The following table gives calculated elastic constant C11, Young's modulus and Fermi velocity for 8 crystals of three elements. The calculations used optB88-vdW and were carried out in VASP 6.6.1.

| crystal | C11 (GPa) | Young's modulus (GPa) | mean Fermi velocity (×10⁵ m/s) |
|---|---|---|---|
| TaW2Mo (Heusler) | 437.29 | 291.12 | 7.628 |
| WSiGe (I4mm) | 346.21 | 347.41 | 4.564 |
| AlRu2Mo (Heusler) | 306.97 | 203.27 | 2.370 |
| NbNiSi (half-Heusler) | 256.38 | 177.83 | 2.999 |
| Al2CoPt (Heusler) | 234.12 | 186.19 | 5.564 |
| AuPd2Sn (P4/mmm) | 177.43 | 66.87 | 4.470 |
| Li2TiAl (Heusler) | 88.36 | 107.87 | 3.194 |
| LiInAg2 (Heusler) | 68.48 | 43.60 | 12.177 |

The Fermi velocity spans a range from 2.370 ×10⁵ m/s for AlRu2Mo up to 12.177 ×10⁵ m/s for LiInAg2. No clear trend links Fermi velocity to elastic constant C11 in this set of crystals.